We calculated the electron affinity and ionisation energy of 8 films with (100) faces. The method was r2SCAN. The program was the unnamed code. The results are collected in the table below.

\begin{tabular}{lrrrr}
\hline
crystal & crystal structure & film & electron affinity (eV) & ionisation energy (eV) \\
\hline
MgTaNbO6(100) & P-42\_1m & 7.1 Å & 5.013 & 8.23 \\
ZrO2(100) & Pca2\_1 & 5.3 Å & 3.395 & 7.62 \\
Ag2HgGeSe4(100) & I-42m & 14.7 Å & 5.373 & 6.06 \\
In2BAs3(100) & Imm2 & 7.8 Å & 4.207 & 5.01 \\
LaBiTeO2(100) & I4mm & 6.1 Å & 4.199 & 4.60 \\
KAuS(100) & Cmcm & 15.7 Å & 2.103 & 4.49 \\
YAl2N3(100) & P2\_1/m & 16.7 Å & 2.800 & 2.84 \\
HfWO4(100) & Pmn2\_1 & 9.1 Å & 2.683 & 2.72 \\
\hline
\end{tabular}

- There is a tendency in the table. Crystals with a higher ionisation energy generally show a larger electron affinity. It holds for most crystals, but not necessarily for all.
- Be careful with this trend. For ZrO2(100), the ionisation energy is 7.62 eV and the electron affinity is 3.395 eV. For In2BAs3(100), the ionisation energy is 5.01 eV and the electron affinity is 4.207 eV. Here the higher ionisation energy comes with an electron affinity that is smaller.
- The ionisation energy is highest for MgTaNbO6(100). Its value is 8.23 eV. The ionisation energy is lowest for HfWO4(100). Its value is 2.72 eV.